**Table of lattice parameters a for crystals of space group P-43m that contain phosphorus**

For 11 crystals of space group P-43m that contain phosphorus, the lattice parameters a given here were calculated with GFN1-xTB, using tblite. The mean atomic mass is included for comparison. It follows from the formula and was not calculated.

\begin{tabular}{lrr}
\hline
crystal & a (Å) & mean atomic mass (u) \\
\hline
In4BiP3 & 6.21 & 95.15 \\
In4SbP3 & 6.09 & 84.25 \\
In4AsP3 & 5.99 & 78.39 \\
Ga4SbP3 & 5.76 & 61.70 \\
Ga3InP4 & 5.70 & 55.99 \\
Ga4AsP3 & 5.67 & 55.84 \\
AlGa3P4 & 5.62 & 45.01 \\
Al3InP4 & 5.66 & 39.96 \\
Al4AsP3 & 5.55 & 34.47 \\
Al3GaP4 & 5.58 & 34.32 \\
B4AsP3 & 4.61 & 26.39 \\
\hline
\end{tabular}

Among these crystals, In4BiP3 has the largest lattice parameter a, at 6.21 Å, and B4AsP3 the smallest, at 4.61 Å. Crystals with a higher mean atomic mass mostly also have a larger lattice parameter a. AlGa3P4 goes against this trend. Its mean atomic mass is higher than that of Al3InP4, 45.01 u against 39.96 u. Yet its lattice parameter a is smaller, 5.62 Å against 5.66 Å. Moving one element down its group gives the series In4AsP3 5.99 Å, In4SbP3 6.09 Å, In4BiP3 6.21 Å, and along it the lattice parameter a grows with each step.